The following table gives the substitution energy and density of states near the Fermi level for 11 platinum-doped crystals. Every entry is the result of a PBE calculation performed with VASP.

\begin{tabular}{lrrrr}
\hline
crystal & crystal structure & defect & substitution energy (eV) & DOS within 0.4 eV of the Fermi level (states/eV per atom) \\
\hline
PdSbTe & P2\_13 & Pt-doped, cell of 24 atoms & -0.15 & 0.45 \\
MnCuAs & Pnma & Pt-doped, cell of 24 atoms & -0.53 & 0.61 \\
Au & hcp & Pt-doped, cell of 36 atoms & 0.12 & 0.29 \\
Al4CuRu & P4/nmm & Pt-doped, cell of 24 atoms & -1.70 & 0.42 \\
ZnPd & P4/mmm & Pt-doped, cell of 32 atoms & -0.04 & 0.25 \\
Ba2Hg3Pd7O14 & C2/m & Pt-doped, cell of 26 atoms & -0.19 & 0.21 \\
Ta2Al5Ag & P4/mmm & Pt-doped, cell of 32 atoms & -2.09 & 0.47 \\
Ti3Ir & Pm-3n & Pt-doped, cell of 32 atoms & -0.30 & 1.31 \\
CoNiSi4 & P4/mmm & Pt-doped, cell of 24 atoms & 0.15 & 0.21 \\
Ag & P6\_3/mmc & Pt-doped, cell of 36 atoms & 0.07 & 0.30 \\
HfPd2 & I4/mmm & Pt-doped, cell of 27 atoms & -0.52 & 0.54 \\
\hline
\end{tabular}

A higher density of states near the Fermi level goes, in most cases, with a lower substitution energy. I note an exception in Pt-doped Ti3Ir and Pt-doped Al4CuRu. Although Pt-doped Ti3Ir has a higher density of states near the Fermi level (1.31 states/eV per atom) than Pt-doped Al4CuRu (0.42 states/eV per atom), its substitution energy of -0.30 eV is higher than the -1.70 eV found for Pt-doped Al4CuRu. Likewise, Pt-doped Ag has a higher density of states near the Fermi level than Pt-doped Ba2Hg3Pd7O14, at 0.30 states/eV per atom against 0.21 states/eV per atom, while its substitution energy of 0.07 eV is nonetheless higher than the value of -0.19 eV for Pt-doped Ba2Hg3Pd7O14.

The defect energies here assume that any atom added or removed is exchanged with its pure element. The defects themselves are neutral.